## Crystals that contain carbon: densities of states near the Fermi level from calculation

Using VASP 6.6.1 at the rVV10 level, the densities of states near the Fermi level were worked out for 7 crystals that contain carbon, as the table shows. The column of mean atomic masses derived from the formulas, not from the calculations.

| crystal | structure | DOS within 0.2 eV of the Fermi level (states/eV per atom) | mean atomic mass (u) |
|---|---|---|---|
| Si2GeC | Cm | 0.389 | 35.20 |
| Ti4AlGaC2 | P-6m2 | 0.359 | 39.02 |
| Ti2CCl2 | P-3m1 | 0.327 | 35.73 |
| NbSi4Ge2C3 | P3m1 | 0.312 | 38.65 |
| Si2Ge2PbC | P3m1 | 0.260 | 70.11 |
| Sn2C3 | R3m | 0.205 | 54.69 |
| Si2GeC2 | R3m | 0.187 | 30.56 |

In this table, the mean atomic mass and the density of states near the Fermi level showed no clear relation to each other. At one end of the range was Si2GeC, with a density of states near the Fermi level of 0.389 states/eV per atom. At the other was Si2GeC2, with 0.187 states/eV per atom.